Calculations with PBE, performed in VASP 6.6.1, provide the volume per atom, formation energy and band gap of 9 crystals that contain hafnium, which are shown in the table. While the other quantities were calculated, the mean atomic mass is obtained simply from the formula.

| crystal | structure | volume per atom (Å³) | formation energy (eV/atom) | band gap (eV) | mean atomic mass (u) |
|---|---|---|---|---|---|
| ZrHfSi4Sn2O16 | P-4m2 | 11.1 | -2.6207 | 2.60 | 36 |
| HfSiN2O | Cm | 14.4 | -1.7937 | 3.17 | 50 |
| HfTiN2 | R3m | 13.5 | -1.4380 | 0.00 | 64 |
| HfCrCN | R3m | 10.6 | -0.7654 | 0.00 | 64 |
| ZrHfS4 | Imma | 23.6 | -1.5558 | 0.55 | 66 |
| ZrHfNbNiSi4 | Pm | 15.8 | -0.5622 | 0.00 | 67 |
| KHf2BiO6 | Amm2 | 14.4 | -2.7083 | 3.47 | 70 |
| HfSO | P2_13 | 15.4 | -2.5677 | 2.88 | 76 |
| Hf2AlW2C3 | P-3m1 | 13.4 | -0.3677 | 0.00 | 98 |

In general, the band gap is smaller where the formation energy is higher, with some exceptions. A case that does not fit is that of HfSiN2O and ZrHfSi4Sn2O16. The formation energy is -1.7937 eV/atom for HfSiN2O and -2.6207 eV/atom for ZrHfSi4Sn2O16, and the band gap is 3.17 eV and 2.60 eV, so the crystal with the higher formation energy here has the larger band gap. The mean band gap is 3.03 eV among the 4 crystals that contain oxygen and 0.11 eV among those that do not.

With PBE, calculated band gaps generally fall below the measured values.